The table below lists the maximum zone-centre phonon frequency without LO shift, density and formation energy of 9 crystals of space group R-3 that contain oxygen, all calculated with PBE in VASP.

| crystal | max. phonon at Γ, no LO shift (cm⁻¹) | density (g/cm³) | formation energy (eV/atom) |
|---|---|---|---|
| Ir3RuO8 | 668.1 | 11.2 | -0.7781 |
| Hf8O13 | 740.3 | 9.1 | -3.1158 |
| GeSn3O8 | 637.3 | 7.1 | -1.5011 |
| LiBiO3 | 518.4 | 6.7 | -1.2064 |
| La2TiZnO6 | 681.6 | 6.4 | -2.9817 |
| Li2TaPO6 | 904.5 | 5.9 | -2.3189 |
| MgSnO3 | 598.9 | 5.4 | -2.0903 |
| NaSbO3 | 620.7 | 4.7 | -1.6475 |
| Li6TeO6 | 681.8 | 3.3 | -1.7825 |

The density ranges from 3.3 g/cm³ for Li6TeO6 up to 11.2 g/cm³ for Ir3RuO8. Knowing the formation energy of a crystal here does not tell you much about its density.